Crystals that contain aluminium compared by formation energy and volume per atom

Using VASP and the PBEsol method, we computed the formation energy and volume per atom for 19 crystals that contain aluminium, and the table gathers them in one place. Unlike the other columns, the mean atomic mass requires no calculation of the crystal. The formula alone fixes it.

| crystal | mean atomic mass (u) | formation energy (eV/atom) | volume per atom (Å³) |
|---|---|---|---|
| Al2In4Sb5As (P3m1) | 100 | −0.074 | 31.7 |
| Al5Ga3Sb4As4 (Pm) | 71 | −0.204 | 25.9 |
| AlTlSeS (R3m) | 86 | −0.739 | 21.8 |
| Mg10AlAs (Amm2) | 29 | −0.028 | 21.2 |
| Hf6AlSn (Pm-3) | 152 | −0.213 | 20.5 |
| Zn2AlAgS4 (I-42m) | 49 | −0.780 | 19.9 |
| Al7GaAu4 (R3m) | 87 | −0.434 | 18.0 |
| Al5Pd (I4/mcm) | 40 | −0.321 | 16.7 |
| Al5Ag (P4/mmm) | 40 | −0.024 | 16.2 |
| Al5Cu (Pmmn) | 33 | 0.013 | 15.4 |
| Ti2Al12WMo (P4/mmm) | 44 | −0.323 | 15.1 |
| AlAgPtRu2 (I4mm) | 106 | −0.022 | 14.3 |
| YAlN2 (P-6m2) | 36 | −1.185 | 13.8 |
| V3Al3N8 (P-6) | 25 | −0.961 | 12.4 |
| Y2Sc2AlN5 (R3m) | 36 | −1.743 | 11.8 |
| LaSc6AlN8 (C2/m) | 34 | −1.755 | 11.8 |
| AlGa2N3 (Pm) | 35 | −0.911 | 11.1 |
| YAl4In3O12 (R3) | 37 | −2.548 | 10.8 |
| NaLiAl2Si4O12 (C2) | 19 | −2.867 | 10.0 |

No crystal here exceeds Al2In4Sb5As in volume per atom, which reaches 31.7 Å³, and none falls below NaLiAl2Si4O12, at 10.0 Å³. There is a general tendency in the table for a larger volume per atom to go along with a higher formation energy. The tendency does not hold everywhere. Compared with AlAgPtRu2, AlTlSeS has a larger volume per atom (21.8 Å³ against 14.3 Å³) but a lower formation energy (−0.739 eV/atom against −0.022 eV/atom).

It is worth keeping in mind that such calculations cannot tell whether every one of these crystals can be produced. Some of them are known only from theory.